Point defects in crystals that contain silicon: calculated maximum gap near the Fermi level and maximum atomic spin moment

We report the maximum gap near the Fermi level and maximum atomic spin moment of 9 point defects in crystals that contain silicon, calculated at the PBE level with CP2K 2026.2.

\begin{tabular}{lrrrr}
\hline
crystal & crystal structure & defect & max. gap near the Fermi level (eV) & max. spin moment of an atom (μB) \\
\hline
CaSiSnO5 & C2/c & Fe-doped, cell of 32 atoms & 1.1 & 3.6 \\
SiO2 & P6\_322 & Cu interstitial, cell of 37 atoms & 1.7 & 0.9 \\
Mg2SiGeN4 & Pc & C-doped, cell of 32 atoms & 2.2 & 0.8 \\
Si3Ge3N8 & C2 & Si vacancy (site 1 of 2), cell of 27 atoms & 1.8 & 0.8 \\
Si5GeN8 & I-4 & Si vacancy (site 2 of 2), cell of 27 atoms & 2.6 & 0.7 \\
Si3N4 & P6\_3/m & N interstitial, cell of 29 atoms & 1.9 & 0.5 \\
Si3SnC4 & P3m1 & Sc-doped, +1.5\% biaxial strain in the (0001) plane, cell of 32 atoms & 1.8 & 0.2 \\
In2SiGeO7 & Cm & Hg-doped, cell of 44 atoms & 1.7 & 0.2 \\
Si2SnC3 & Cm & Si vacancy (site 1 of 4), cell of 23 atoms & 1.2 & 0.0 \\
\hline
\end{tabular}

For the crystals listed, knowledge of the maximum gap near the Fermi level gives little indication of the maximum atomic spin moment. The mean maximum gap near the Fermi level is 2.1 eV for the 4 crystals that contain nitrogen and 1.5 eV for all others. The maximum gap near the Fermi level is largest for the Si vacancy in Si5GeN8, at 2.6 eV, and smallest for Fe-doped CaSiSnO5, at 1.1 eV.